The table lists the distance to the site's neighbours, change in volume per atom and substitution energy of 17 point defects in crystals that contain aluminium. All values were calculated with PBE in Quantum ESPRESSO.

| crystal | crystal structure | defect | mean distance to neighbours (Å) | change in volume (%) | substitution energy (eV) |
|---|---|---|---|---|---|
| AlGa2InO6 | R3 | Cd-doped, cell of 40 atoms | 2.27 | 0.475 | 6.973 |
| AlInCdO4 | R3m | Pb-doped, cell of 28 atoms | 2.23 | 5.633 | 5.629 |
| AlOs2W | Heusler | Pb-doped, cell of 32 atoms | 2.76 | 2.290 | 4.692 |
| ScAl2N3 | P-3m1 | S-doped, cell of 36 atoms | 2.36 | 4.196 | 3.324 |
| GaAlN2 | Pmc2_1 | Mg-doped, cell of 32 atoms | 2.06 | 1.490 | 3.100 |
| AlGa2In3N6 | Cm | C-doped, cell of 36 atoms | 2.05 | 0.638 | 3.086 |
| Al2Ru | I4/mmm | Mn-doped, cell of 27 atoms | 2.77 | -0.650 | 1.311 |
| AlGaIn2O6 | P-6m2 | Sn-doped, cell of 30 atoms | 2.14 | 1.358 | 1.016 |
| AlAs | zinc blende | Sb-doped, cell of 32 atoms | 2.63 | 1.587 | 0.822 |
| AlRu2Mo | Heusler | Ga-doped, cell of 32 atoms | 2.65 | 0.124 | 0.709 |
| AlP | zinc blende | Se-doped, cell of 32 atoms | 2.56 | 0.389 | 0.661 |
| Al2PN | R3m | C-doped, cell of 28 atoms | 1.95 | -4.593 | 0.572 |
| AlIn5P6 | Pm | As-doped, cell of 24 atoms | 2.63 | 0.926 | 0.079 |
| Al2CdTe4 | I-4 | Li-doped, cell of 35 atoms | 2.77 | -1.039 | 0.005 |
| Ba5Al5Pb | P-6m2 | La-doped, cell of 33 atoms | 3.40 | -1.878 | -0.231 |
| Sc2Al | P6_3/mmc | Ge-doped, cell of 36 atoms | 3.07 | -0.610 | -0.754 |
| Al2CS | R3m | N-doped, −2% biaxial strain in the (0001) plane, cell of 28 atoms | 1.97 | -0.725 | -1.710 |

Crystals with a larger change in volume per atom mostly have a higher substitution energy as well. This is a tendency, not a strict rule. One exception is As-doped AlIn5P6 against Mn-doped Al2Ru. As-doped AlIn5P6 has the larger change in volume per atom (0.926 % against -0.650 %). Yet its substitution energy is lower: 0.079 eV against 1.311 eV. We see the same break with Sb-doped AlAs and Cd-doped AlGa2InO6. For Sb-doped AlAs, the change in volume per atom is 1.587 %. For Cd-doped AlGa2InO6, it is 0.475 %. So Sb-doped AlAs has the larger change in volume per atom of the two. Still, its substitution energy is lower: 0.822 eV for Sb-doped AlAs and 6.973 eV for Cd-doped AlGa2InO6. The mean substitution energy is 4.539 eV for the 3 crystals that contain oxygen. It is 1.119 eV for the others. The substitution energy is highest for Cd-doped AlGa2InO6 (6.973 eV). It is lowest for N-doped Al2CS (-1.710 eV).

The defects are neutral. Their energies are for atoms exchanged with the pure elements.